## Table of films with (111) faces: work function, density of states near the Fermi level and mean nearest-neighbour distance

Below, the work function, density of states near the Fermi level and mean nearest-neighbour distance of 8 films with (111) faces are shown. These values were obtained from PBE calculations in GPAW.

| crystal | crystal structure | film | work function (eV) | DOS within 0.2 eV of the Fermi level (states/eV per atom) | mean nearest-neighbour distance (Å) |
|---|---|---|---|---|---|
| Ti2Ni(111) | antifluorite | 6.8 Å | 3.0 | 2.062 | 2.51 |
| Be2B(111) | antifluorite | 15.8 Å | 4.1 | 0.321 | 1.95 |
| Co3Cu2Si4(111) | – | 9 Å, Cu at the surface | 4.3 | 0.356 | 2.28 |
| NiSi2(111) | fluorite | 9.4 Å | 4.5 | 0.345 | 2.33 |
| Cu(111) | – | 8 Å, Cu at the surface | 4.8 | 0.343 | 2.56 |
| Ni3As4P2(111) | – | 10 Å, P at the surface | 5.0 | 0.393 | 2.49 |
| Pd(111) | fcc | 11.2 Å | 5.2 | 2.342 | 2.78 |
| Au(111) | – | 7 Å, Au at the surface | 5.3 | 0.327 | 2.90 |

Of all entries, the work function of Au(111) is largest (5.3 eV). That of Ti2Ni(111) is smallest (3.0 eV). In most cases, a larger mean nearest-neighbour distance goes with a larger work function. Exceptions may occur. Against this tendency, the work function of Ti2Ni(111) (3.0 eV) is smaller than that of Co3Cu2Si4(111) (4.3 eV), although Ti2Ni(111) has a larger mean nearest-neighbour distance (2.51 Å against 2.28 Å). The mean nearest-neighbour distance is almost equal for Ti2Ni(111) (2.51 Å) and Ni3As4P2(111) (2.49 Å). The work function, however, is 3.0 eV for Ti2Ni(111) and 5.0 eV for Ni3As4P2(111).